### Calculated minimum direct gaps of crystals of four elements

Using Quantum ESPRESSO at the r2SCAN level, the minimum direct gaps were obtained for 10 crystals of four elements. They are listed below. Structural relaxation had been carried out beforehand with PBE. The mean atomic mass is not a calculated result. It follows from the formula. Not every crystal here need be one that can be made, since some exist only on paper, and the calculations do not settle this.

| crystal | mean atomic mass (u) | minimum direct gap (eV) |
|---|---|---|
| CsCdIF2 (Pmmm) | 82.0 | 2.722 |
| Ba2HfTiO6 (Amm2) | 59.7 | 3.547 |
| Ba3HfTi2O9 (Pmm2) | 55.3 | 2.976 |
| TiAg2WO6 (R3) | 54.3 | 2.002 |
| ZrHfTi2S8 (Cmm2) | 51.8 | 0.391 |
| LiNbWO6 (R3) | 42.2 | 2.984 |
| Li2TiWO6 (R3) | 34.2 | 3.167 |
| KYTi2O6 (Amm2) | 32.0 | 3.315 |
| NaLiNb2O6 (R3) | 31.2 | 3.699 |
| LiNiBrO6 (P312) | 26.8 | 1.384 |

No clear link between the minimum direct gap and the mean atomic mass can be seen here. The minimum direct gap ranges from 0.391 eV for ZrHfTi2S8 to 3.699 eV for NaLiNb2O6.